Crystals with the cubic perovskite structure: minimum direct gaps

Here are calculated values for 10 crystals with the cubic perovskite structure, covering minimum direct gaps, obtained with G0W0@PBE using ABINIT. The geometries used here come from an earlier relaxation with PBEsol. The mean atomic mass given in the table is derived from the formula alone.

| crystal | mean atomic mass (u) | minimum direct gap (eV) |
|---|---|---|
| CaHfO3 | 53 | 5.609 |
| LiNbO3 | 30 | 3.529 |
| BaLiF3 | 40 | 9.911 |
| BaHfS3 | 82 | 1.791 |
| CaZrO3 | 36 | 5.337 |
| KZnF3 | 32 | 8.873 |
| KSrH3 | 26 | 3.293 |
| CsPbI3 | 144 | 1.901 |
| LiSrH3 | 20 | 4.683 |
| CaTiO3 | 27 | 3.866 |

Sorting by mean atomic mass tells little about the minimum direct gap here, as the two do not appear to be related. Of all the entries, BaLiF3 shows the largest minimum direct gap (9.911 eV) and BaHfS3 the smallest (1.791 eV).